Maximum atomic spin moment, mean nearest-neighbour distance and density in a set of crystals of space group I4/mmm

Using Quantum ESPRESSO with PBEsol, the maximum atomic spin moment, mean nearest-neighbour distance and density of 9 crystals of space group I4/mmm were calculated, and they are listed in the following table.

```
crystal     max. spin moment of an atom (μB)  mean nearest-neighbour distance (Å)  density (g/cm³)
K4Na2MnCl8                               4.3                                2.780            2.090
CrH2                                     1.0                                1.766            5.291
BaCr2As2                                 2.0                                2.617            6.223
Sr2IrS2O2                                0.4                                2.341            6.409
CrN                                      1.9                                2.031            6.495
MnAlCo2                                  2.6                                2.454            7.471
Fe                                       1.3                                2.394            9.089
CoNi2Cu2                                 1.7                                2.440            9.379
Ni3Cu2                                   0.5                                2.447            9.409
```

The maximum atomic spin moment ranges from 0.4 μB for Sr2IrS2O2 to 4.3 μB for K4Na2MnCl8. The maximum atomic spin moment and the mean nearest-neighbour distance tend to rise together: a larger maximum atomic spin moment usually goes with a larger mean nearest-neighbour distance. CrN and Ni3Cu2 break the pattern. The maximum atomic spin moment is 1.9 μB for CrN and 0.5 μB for Ni3Cu2, yet the mean nearest-neighbour distance of CrN, 2.031 Å, is smaller than the 2.447 Å of Ni3Cu2.